This table reports calculated formation energy and density of states near the Fermi level for 9 crystals that contain antimony. The calculations were made with PBE in VASP. The column of mean atomic masses is derived from the formulas alone.

```
crystal        structure  formation energy (eV/atom)  DOS within 0.2 eV of the Fermi level (states/eV per atom)  mean atomic mass (u)
AuSn2SbTe5          P3m1                       −0.13                                                      0.613                132.68
Ni6PbSb           P4/mmm                       −0.01                                                      0.569                 85.14
HgMoSbN             P3m1                        0.56                                                      0.505                108.08
InPt2Sb           P2_1/m                       −0.35                                                      0.458                156.69
CdAuSb      half-Heusler                       −0.12                                                      0.304                143.71
Ag3Sb               Pmm2                        0.07                                                      0.292                111.34
Sn3Sb5              P4mm                        0.01                                                      0.278                120.62
CaSbBr              Fmmm                       −1.12                                                      0.268                 80.58
Ag3Sb               Pmmn                        0.02                                                      0.251                111.34
```

AuSn2SbTe5 has the highest density of states near the Fermi level in the table, at 0.613 states/eV per atom, while Ag3Sb (Pmmn) has the lowest, at 0.251 states/eV per atom. Across this set, the density of states near the Fermi level gives no reliable indication of the mean atomic mass.